### Density, volume per atom and formation energy of crystals of three elements

For 10 crystals of three elements, the density, volume per atom and formation energy were computed at the PBE level in VASP 6.6.1 and are listed here.

\begin{tabular}{lrrr}
\hline
crystal & density (g/cm³) & volume per atom (Å³) & formation energy (eV/atom) \\
\hline
RuWN (R3m) & 13.979 & 11.8 & 0.102 \\
OsSbP (Pmn2\_1) & 10.352 & 18.3 & -0.228 \\
NiAgMo2 (Pmm2) & 9.985 & 14.9 & 0.338 \\
Pd4SiGe (C2/m) & 9.596 & 15.2 & -0.485 \\
TaBiSe4 (Cm) & 6.699 & 29.2 & -0.430 \\
Pd2BrN (P4\_2) & 6.149 & 20.7 & 0.380 \\
VSiGe (I4mm) & 6.066 & 13.8 & -0.239 \\
ScNbO4 (Cmc2\_1) & 4.278 & 13.1 & -2.998 \\
Sc6AlN7 (Immm) & 4.203 & 11.1 & -1.765 \\
Na5In3O4 (I4/mmm) & 4.090 & 17.7 & -0.918 \\
\hline
\end{tabular}

In most cases, the crystals with the higher density also showed the higher formation energy. An exception to this was found in OsSbP compared with Pd2BrN: 10.352 g/cm³ against 6.149 g/cm³ for the density, which is higher for OsSbP, but -0.228 eV/atom against 0.380 eV/atom for the formation energy, which is lower for OsSbP. The density ranged from 4.090 g/cm³ for Na5In3O4 to 13.979 g/cm³ for RuWN.